Table of minimum optical phonon frequency and density for crystals that contain nickel

For each of 9 crystals that contain nickel, the table gives the minimum optical phonon frequency and density as calculated with LDA in VASP 6.6.1.

| crystal | min. optical phonon at Γ (cm⁻¹) | density (g/cm³) |
|---|---|---|
| TiAlNi2 (Heusler) | 119.10 | 6.63 |
| TiNiWMo (F-43m) | 144.25 | 11.50 |
| Al6NiRu (P-6m2) | 98.64 | 4.64 |
| ZnNiCu2 (P4/mmm) | 172.35 | 9.44 |
| NiAs2 (C2/c) | 31.26 | 6.92 |
| AlCoNiAs (Pmc2_1) | 121.82 | 7.29 |
| NiRu (P4/mmm) | 189.35 | 11.37 |
| NiTe (NiAs type) | 104.89 | 8.94 |
| Ni3Au (Cu3Au type) | 143.37 | 13.20 |

The density is highest for Ni3Au (13.20 g/cm³) and lowest for Al6NiRu (4.64 g/cm³). The minimum optical phonon frequency and the density tend to move together in this set: crystals with a higher minimum optical phonon frequency usually have a higher density. The tendency does not hold for ZnNiCu2 and Ni3Au. With 172.35 cm⁻¹ against 143.37 cm⁻¹, ZnNiCu2 has the higher minimum optical phonon frequency, but its density, 9.44 g/cm³, is lower than that of Ni3Au, 13.20 g/cm³. The mean density is 6.19 g/cm³ for the 3 crystals that contain aluminium and 10.23 g/cm³ for all other crystals in the table.